## Films that contain gallium: calculated band gap, mean nearest-neighbour distance and surface energy

This entry collects band gap, mean nearest-neighbour distance and surface energy for 10 films that contain gallium. The values come from PBEsol calculations carried out in VASP.

```
crystal	crystal structure	film	band gap (eV)	mean nearest-neighbour distance (Å)	surface energy (J/m²)
AlGaB2N4(010)	Cm	5.7 Å	2.477	1.584	1.331
GaInN2(010)	Cm	15.1 Å	0.777	1.972	1.572
GaBP2(11-20)	R3m	7.1 Å	0.736	2.032	0.763
GaAlP2(100)	Pmn2_1	5.8 Å	1.100	2.328	0.901
Al2GaP3(010)	Imm2	17.4 Å	1.044	2.351	1.029
Ga2InAs2P(11-20)	P3m1	6.1 Å	0.349	2.426	0.651
GaNi3(111)	Cu3Au type	6.1 Å	0.000	2.453	1.919
Ga2InAu2(0001)	P6_3/mmc	12.8 Å	0.000	2.618	0.811
AlGaInSb3(11-20)	P3m1	6.7 Å	0.000	2.684	0.533
AlGa2Sb2As(100)	I-4m2	8.0 Å	0.000	2.697	0.542
```

Where the band gap is larger, the mean nearest-neighbour distance is usually smaller, although the relation is not strict. The tendency does not hold for GaAlP2(100) and GaInN2(010). Although GaAlP2(100) has a larger band gap (1.100 eV, against 0.777 eV for GaInN2(010)), its mean nearest-neighbour distance of 2.328 Å is larger than the 1.972 Å of GaInN2(010).